A table of shear modulus, lattice parameter a, density and bulk modulus for crystals of space group P-43m that contain tin

Here we look at 8 crystals of space group P-43m that contain tin. Their shear modulus, lattice parameter a, density and bulk modulus, as listed below, are results of calculations with PBEsol, performed in GPAW.

```
crystal      shear modulus (GPa)   a (Å)  density (g/cm³)  bulk modulus (GPa)
ZrSn3C4                    61.91  5.0390             6.43               137.3
K4SnS4                      9.32  6.4382             2.51                19.4
Si3Ge4Sn                   47.52  5.6897             4.45                72.8
Zr3SnC4                    38.88  5.0429             5.70               145.0
SiSn3C4                   102.48  4.8547             6.27               155.5
Hf4Ni4GeSn3                86.03  5.9822            10.68               144.9
Cs4SnS4                     7.08  6.9240             3.89                15.0
Rb4SnS4                     8.06  6.6715             3.29                16.7
```

There is a general tendency for the shear modulus to be higher where the bulk modulus is higher. Not every crystal fits this picture. For Zr3SnC4 the bulk modulus is 145.0 GPa, which is higher than the 137.3 GPa of ZrSn3C4, but for ZrSn3C4 the shear modulus is 61.91 GPa, and that of Zr3SnC4, 38.88 GPa, is lower. For Zr3SnC4 the bulk modulus is 145.0 GPa and for Hf4Ni4GeSn3 it is 144.9 GPa, almost the same value. The shear modulus, on the other hand, is 38.88 GPa for Zr3SnC4 and 86.03 GPa for Hf4Ni4GeSn3.